Point defects in crystals that contain niobium: density of states near the Fermi level and maximum shift of a host atom

For 8 point defects in crystals that contain niobium, density of states near the Fermi level and maximum shift of a host atom as calculated with r2SCAN+rVV10 using VASP.

```
crystal,crystal structure,defect,DOS within 0.4 eV of the Fermi level (states/eV per atom),max. shift of a host atom (Å)
Nb2WMoS8,Pmm2,"Mo-on-S antisite (site 2 of 4), cell of 24 atoms",0.44,0.168
NbMoTe2Se2,P-6m2,"Nb vacancy, cell of 23 atoms",0.50,0.100
NbW2SnS8,P-6m2,"W vacancy, cell of 35 atoms",0.25,0.323
NbW2MoSe8,Pmm2,"Se vacancy (next to 1 Mo and 2 W), cell of 23 atoms",0.28,0.063
NbW3Se8,Pmm2,"W vacancy (site 3 of 3), cell of 23 atoms",0.24,0.158
Nb2WMoSe8,Pmm2,"W interstitial, cell of 25 atoms",0.38,1.009
NbMoTeSe3,P3m1,"Mo-on-Nb antisite, cell of 24 atoms",0.35,0.106
NbWMo2Se8,P-6m2,"Se vacancy (site 3 of 4), cell of 35 atoms",0.27,0.088
```

Of all entries, the W interstitial in Nb2WMoSe8 has the largest maximum shift of a host atom and the Se vacancy in NbW2MoSe8 the smallest maximum shift of a host atom, with 1.009 Å and 0.063 Å. Here, knowing density of states near the Fermi level says little about maximum shift of a host atom.